The table below lists the outward shift of the neighbours and maximum shift of a host atom of 15 point defects in crystals that contain gallium, as calculated with PBEsol in VASP 6.6.1.

```
crystal,crystal structure,defect,mean outward shift of neighbours (Å),max. shift of a host atom (Å)
GaInS3,R32,"In-on-Ga antisite, cell of 30 atoms",0.109,0.1
ZnAlGaO4,R3m,"O vacancy (next to 1 Ga and 3 Zn), cell of 27 atoms",-0.112,0.4
GaCuS2,P4/mmm,"S-on-Cu antisite, cell of 32 atoms",0.047,0.3
ScAlGa3InN6,R3,"N vacancy (next to 3 Ga and 1 In), cell of 23 atoms",-0.056,0.3
GaAlN2,P3m1,"Al-on-Ga antisite, −2% biaxial strain in the (0001) plane, cell of 36 atoms",-0.045,0.1
AlGaInSb3,P3m1,"Al vacancy, cell of 23 atoms",-0.488,1.9
Al2GaSb3,P3m1,"Sb-on-Al antisite (site 4 of 4), cell of 36 atoms",0.256,0.3
Al2GaIn3P6,P3m1,"In vacancy (site 1 of 3), cell of 35 atoms",-0.390,0.4
GaAlP2,P-4m2,"Ga-on-P antisite, cell of 32 atoms",0.080,0.1
AlGa4Sb5,R3m,"Sb vacancy (site 1 of 5), cell of 29 atoms",-0.513,0.8
AlGa2In2P5,R3m,"P vacancy (site 5 of 5), cell of 29 atoms",-0.151,0.7
Ga2PN,R3m,"P vacancy, cell of 27 atoms",-0.218,0.4
Al2GaAs3,P3m1,"Al vacancy (site 1 of 2), cell of 23 atoms",-0.194,0.3
Ga6Sb3As2P,Pm,"Ga vacancy (site 5 of 6), cell of 23 atoms",-0.352,0.4
GaInP2,P3m1,"P vacancy (next to 1 Ga and 3 In), cell of 35 atoms",-0.209,0.4
```

The largest outward shift of the neighbours in the table belongs to the Sb-on-Al antisite in Al2GaSb3 (0.256 Å). The smallest belongs to the Sb vacancy in AlGa4Sb5 (−0.513 Å). The data indicate that outward shift of the neighbours and maximum shift of a host atom tend to move in opposite directions. A larger outward shift of the neighbours is mostly accompanied by a smaller maximum shift of a host atom. One exception is the Sb-on-Al antisite in Al2GaSb3, compared with the Al-on-Ga antisite in GaAlN2. Although the outward shift of the neighbours of the Sb-on-Al antisite in Al2GaSb3 is larger (0.256 Å against −0.045 Å), its maximum shift of a host atom (0.3 Å) is larger than that of the Al-on-Ga antisite in GaAlN2 (0.1 Å).